In the following table, 10 crystals that contain sulfur are compared by their maximum zone-centre phonon frequency without LO shift, lattice thermal conductivity at 300 K, minimum optical phonon frequency and effective hole mass. These values come from calculations with r2SCAN in the unnamed code.

```
crystal     structure  max. phonon at Γ, no LO shift (cm⁻¹)  lattice thermal conductivity at 300 K (W/(m K))  min. optical phonon at Γ (cm⁻¹)  hole mass (mₑ)
CuAsS2           Pnma                                   384                                                3                            36.11            0.96
Zn3Be2SeS4      I-4m2                                   593                                               23                            73.97            0.45
Zn5Cd2S7          R3m                                   346                                                9                            28.87            0.61
HfSnS4            I-4                                   388                                                1                            71.37            1.24
Al2Se2S          Imm2                                   491                                               13                            95.35            1.25
Zn5CdSe2S4       P3m1                                   340                                                9                            31.38            0.41
Zn6Te3Se2S       P3m1                                   312                                                7                            28.68            0.32
CuInS2          P-4m2                                   306                                               10                            66.39            0.22
MgZn5S6          Pmm2                                   376                                               19                            56.38            0.45
ZnBeS2          I-42d                                   557                                               20                           117.29            0.61
```

When the crystals are compared, those with a higher maximum zone-centre phonon frequency without LO shift usually also show a larger effective hole mass, though there may be exceptions. An exception is Zn3Be2SeS4: its maximum zone-centre phonon frequency without LO shift is higher than that of CuAsS2 (593 cm⁻¹ against 384 cm⁻¹), yet its effective hole mass is smaller (0.45 mₑ against 0.96 mₑ).

Of the crystals in the table, Al2Se2S has the largest effective hole mass, at 1.25 mₑ, and CuInS2 has the smallest effective hole mass, at 0.22 mₑ. Taking only the 6 crystals that contain zinc, the mean effective hole mass comes out as 0.47 mₑ, compared with 0.92 mₑ for the remaining ones.